Computed maximum atomic spin moments of crystals that contain nitrogen

For 6 crystals that contain nitrogen, the maximum atomic spin moments were calculated with OFR2, using VASP, and are given in the following table. The geometries on which these values rest were obtained by relaxation with PBEsol. The mean atomic mass given in the table is not a result of the calculations but follows directly from the chemical formula.

| crystal | max. spin moment of an atom (μB) | mean atomic mass (u) |
|---|---|---|
| Ti2Ta3N5 (P-6m2) | 0.6 | 70.86 |
| Mn3N2 (I4/mmm) | 2.9 | 38.57 |
| Fe3N2 (I4/mmm) | 2.3 | 39.11 |
| Co3N2 (I4/mmm) | 1.0 | 40.96 |
| MnCN2 (P-6m2) | 4.3 | 23.74 |
| FeCN2 (P-6m2) | 3.3 | 23.97 |

Of all crystals listed, MnCN2 has the largest maximum atomic spin moment (4.3 μB) and Ti2Ta3N5 the smallest (0.6 μB). A crystal that stands at position k in the ranking by mean atomic mass stands at position k from the end in the ranking by maximum atomic spin moment, for every crystal listed.